**Table of effective electron mass, maximum zone-centre phonon frequency without LO shift and volume per atom for crystals of space group I4/mmm that contain nitrogen**

This table gives effective electron mass, maximum zone-centre phonon frequency without LO shift and volume per atom for 9 crystals of space group I4/mmm that contain nitrogen. They were computed in the unnamed plane-wave code at the r2SCAN level.

| crystal | electron mass (mₑ) | max. phonon at Γ, no LO shift (cm⁻¹) | volume per atom (Å³) |
|---|---|---|---|
| Th2TeN2 | 0.57 | 537 | 22.18 |
| Th2SN2 | 0.87 | 584 | 19.76 |
| Sc3In2N5 | 0.34 | 631 | 11.91 |
| Sc4InN5 | 0.28 | 648 | 11.65 |
| Sc4GaN5 | 0.26 | 724 | 11.05 |
| Sc3Ga2N5 | 0.30 | 725 | 10.70 |
| Sc4AlN5 | 0.25 | 792 | 10.86 |
| Sc3Al2N5 | 0.26 | 818 | 10.30 |
| YAl4N5 | 0.25 | 865 | 9.93 |

Crystals with a larger volume per atom mostly have a lower maximum zone-centre phonon frequency without LO shift. The tendency does not hold for Sc4AlN5 and Sc3Ga2N5. Although the volume per atom of Sc4AlN5, 10.86 Å³, is larger than that of Sc3Ga2N5, 10.70 Å³, its maximum zone-centre phonon frequency without LO shift of 792 cm⁻¹ is higher than the 725 cm⁻¹ of Sc3Ga2N5. At 22.18 Å³, the volume per atom of Th2TeN2 is the largest in the table. The smallest is that of YAl4N5, at 9.93 Å³. The 6 crystals that contain scandium have a mean volume per atom of 11.08 Å³, the others one of 17.29 Å³. The volume per atom increases steadily in the series Sc4AlN5 10.86 Å³, Sc4GaN5 11.05 Å³, Sc4InN5 11.65 Å³.